Crystals of space group R-3m: density and volume per atom

For 9 crystals of space group R-3m, the density and volume per atom listed here come from calculations with PBE, carried out in VASP 6.6.1. The mean atomic mass shown alongside follows from the formula alone and is not a calculated result.

| crystal | density (g/cm³) | volume per atom (Å³) | mean atomic mass (u) |
|---|---|---|---|
| HfB3N | 7.8 | 9.6 | 44.99 |
| ZnBr | 4.8 | 25.0 | 72.64 |
| Bi2Te5 | 7.4 | 33.9 | 150.85 |
| MnO2 | 4.0 | 12.0 | 28.98 |
| Cd3Br2 | 5.3 | 31.3 | 99.41 |
| Bi3S2 | 7.5 | 30.8 | 138.21 |
| AlRu | 7.5 | 14.2 | 64.03 |
| TiB2N3 | 3.3 | 9.4 | 18.58 |
| GeSn2Se3 | 5.3 | 28.6 | 91.16 |

- The volume per atom spans a range from 9.4 Å³ for TiB2N3 up to 33.9 Å³ for Bi2Te5.
- There is a general trend linking the two properties. Crystals whose mean atomic mass is higher mostly have a volume per atom that is larger too.
- The trend does not always hold. HfB3N has a higher mean atomic mass than MnO2 (44.99 u against 28.98 u), yet its volume per atom is smaller: 9.6 Å³ compared with 12.0 Å³.